Using the unnamed code at the r2SCAN+D3(BJ) level, we calculated the band gap, mean nearest-neighbour distance and formation energy of 14 crystals that contain oxygen. The results are tabulated below.

| crystal | structure | band gap (eV) | mean nearest-neighbour distance (Å) | formation energy (eV/atom) |
|---|---|---|---|---|
| CO2 | R-3c | 7.34 | 1.1601 | -1.40 |
| H8C9O | P2_1/c | 2.95 | 1.1682 | -0.15 |
| H3C4S2NO | P-1 | 1.29 | 1.2939 | -0.20 |
| H3Se2C4NO | P-1 | 0.84 | 1.3201 | -0.10 |
| Te2H3C4NO | P-1 | 0.00 | 1.3646 | 0.00 |
| H2C6S2I2O | P-1 | 0.00 | 1.4256 | 0.02 |
| Al2O3 | Cmc2_1 | 5.02 | 1.7206 | -3.22 |
| Li3AlGa2O6 | Cm | 1.81 | 1.7874 | -2.27 |
| Al2O3 | R-3c | 7.25 | 1.8507 | -3.36 |
| Ca2SiO4 | I4/mmm | 4.90 | 1.9327 | -3.25 |
| IrO2 | rutile | 0.00 | 1.9540 | -0.95 |
| ZrSnO4 | I4_1/a | 4.01 | 2.0038 | -2.78 |
| Sr2SiO4 | I4/mmm | 4.71 | 2.0198 | -3.15 |
| BaTiO3 | P4mm | 2.24 | 2.0851 | -3.46 |

On the whole, the formation energy tends to fall as the band gap rises. For CO2 and BaTiO3 the pattern is reversed: CO2 has the larger band gap (7.34 eV vs 2.24 eV) but the higher formation energy (-1.40 eV/atom vs -3.46 eV/atom). For CO2, the band gap is 7.34 eV and the formation energy -1.40 eV/atom. For Al2O3 (R-3c), the figures are 7.25 eV and -3.36 eV/atom, so a similar band gap comes with a clearly different formation energy. For the 5 entries that contain hydrogen, the mean band gap comes to 1.02 eV. For all other entries it is 4.14 eV.

Some of the crystals considered here exist only on paper, and the calculations do not show which of them can be made.